### Computed density, Fermi velocity and mean nearest-neighbour distance of crystals that contain tungsten

Here we have 9 crystals that contain tungsten. Their density, Fermi velocity and mean nearest-neighbour distance were computed with r2SCAN, using VASP 6.6.1.

| crystal | density (g/cm³) | mean Fermi velocity (×10⁵ m/s) | mean nearest-neighbour distance (Å) |
|---|---|---|---|
| TaW2Mo (P2/m) | 16.527 | 7.86 | 2.7445 |
| NbW3 (Cmmm) | 16.337 | 7.61 | 2.7408 |
| W2Mo (Fmmm) | 16.162 | 8.09 | 2.7402 |
| Al2WMo (C2/m) | 9.144 | 6.83 | 2.6896 |
| Ru3W (R-3m) | 14.020 | 3.30 | 2.6502 |
| WP (rock salt) | 11.812 | 5.83 | 2.4716 |
| WMoN (R3m) | 13.479 | 4.00 | 2.1580 |
| VWB2 (Amm2) | 10.988 | 4.88 | 2.0521 |
| WGeC2 (P3m1) | 9.276 | 5.55 | 2.0064 |

There is a clear tendency in the table for a higher Fermi velocity to come with a larger mean nearest-neighbour distance. The tendency does not hold for WGeC2 compared with Ru3W. Although the Fermi velocity of WGeC2 is higher, at 5.55 ×10⁵ m/s against 3.30 ×10⁵ m/s, its mean nearest-neighbour distance of 2.0064 Å is smaller than the 2.6502 Å of Ru3W. The highest Fermi velocity in the table belongs to W2Mo (8.09 ×10⁵ m/s), the lowest to Ru3W (3.30 ×10⁵ m/s).